The mean nearest-neighbour distance, formation energy and density of 16 crystals of four elements are listed in the table below. All values were calculated at the SevenNet-l3i5 level with SevenNet.

```
crystal      structure  mean nearest-neighbour distance (Å)  formation energy (eV/atom)  density (g/cm³)
Ti2Ta5SiC6         R3m                                2.233                       -0.70           11.070
HfRuPb2O6        Fm-3m                                2.180                       -1.75            9.771
MnCoNiSn         F-43m                                2.609                       -0.15            8.843
Al6NiRh2Ru3       Immm                                2.574                       -0.87            7.571
NaLaHf2O6        Fm-3m                                2.225                       -3.18            7.360
HfTi4VN6          P3m1                                2.126                       -1.63            7.132
LuGa4In3O12         R3                                2.027                       -1.85            6.811
KCeRu2O6        P4/mmm                                2.121                       -1.68            6.392
Ti4Ni4Si3Ge         Pm                                2.410                       -0.83            6.010
SrEuTi2O6        Fm-3m                                2.133                       -3.14            5.856
Zr2Pb2Se5S        Amm2                                2.680                       -0.91            5.574
AlWSeS3           Amm2                                2.352                       -0.45            5.268
Al2Ga2InSb5       Imm2                                2.705                       -0.14            4.878
Rb6AlTlO6           Cm                                2.306                       -1.50            4.481
YSc4Al3N8           Pm                                2.137                       -1.51            4.390
KAs4BrO6        P6/mmm                                2.099                       -1.33            3.726
```

A tendency for the mean nearest-neighbour distance to be larger in crystals whose formation energy is higher can be seen in the table. This tendency does not hold for KAs4BrO6 and NaLaHf2O6. Although KAs4BrO6 has the higher formation energy of the two (-1.33 eV/atom against -3.18 eV/atom), its mean nearest-neighbour distance, 2.099 Å, is smaller than that of NaLaHf2O6, 2.225 Å.